### Point defects in crystals that contain silicon compared by density of states near the Fermi level, change in volume per atom and distance to the site's neighbours

Here we collect calculated density of states near the Fermi level, change in volume per atom and distance to the site's neighbours for 9 point defects in crystals that contain silicon. The calculations used r2SCAN+SOC and were run in the unnamed plane-wave code.

\begin{tabular}{lrrrrr}
\hline
crystal & crystal structure & defect & DOS within 0.4 eV of the Fermi level (states/eV per atom) & change in volume (\%) & mean distance to neighbours (Å) \\
\hline
FeSi & CsCl type & Sb-doped, cell of 32 atoms & 0.65 & 3.2 & 2.449 \\
CoSi2 & fluorite & Ge-doped, cell of 24 atoms & 0.33 & 0.9 & 2.336 \\
ThSi2 & I4\_1/amd & 10\% La & 0.61 & 0.6 & 3.185 \\
HfNi2Si2 & I4/mmm & Ta-doped, cell of 45 atoms & 0.51 & -0.6 & 2.940 \\
NiSi & P2\_13 & Bi-doped, cell of 32 atoms & 0.32 & 7.6 & 2.814 \\
Ta2Si & I4/mcm & 25\% Sn & 0.49 & 5.3 & 2.742 \\
Si2Sn & C2/m & 25\% As & 0.24 & -2.9 & 2.617 \\
Nb5Si3 & P6\_3/mcm & 5\% Hf & 0.68 & 0.6 & 2.691 \\
Ti3WSi8 & Amm2 & Ge-doped, cell of 36 atoms & 0.38 & 0.7 & 2.538 \\
\hline
\end{tabular}

The distance to the site's neighbours and the change in volume per atom do not appear to be related in any clear way for these crystals. Bi-doped NiSi has the largest change in volume per atom in the table (7.6 %), and Si2Sn with 25% As the smallest (-2.9 %).